Below are calculated values of the lattice parameter a and density for 10 crystals with the bcc structure. The method is PBE0, and the program is VASP.

| crystal | a (Å) | density (g/cm³) |
|---|---|---|
| Ti | 3.26 | 4.6 |
| Sb | 3.69 | 8.1 |
| Zr | 3.56 | 6.7 |
| Sn | 3.83 | 7.0 |
| Au | 3.28 | 18.5 |
| W | 3.15 | 19.5 |
| Ta | 3.32 | 16.4 |
| Al | 3.22 | 2.7 |
| Hf | 3.52 | 13.6 |
| Pd | 3.10 | 11.9 |

The lattice parameter a is largest for Sn, with 3.83 Å. It is smallest for Pd, with 3.10 Å. In this table, the lattice parameter a and the density show no clear relation. The lattice parameter a is almost equal for Ti (3.26 Å) and Au (3.28 Å). The density, however, is 4.6 g/cm³ for Ti and 18.5 g/cm³ for Au.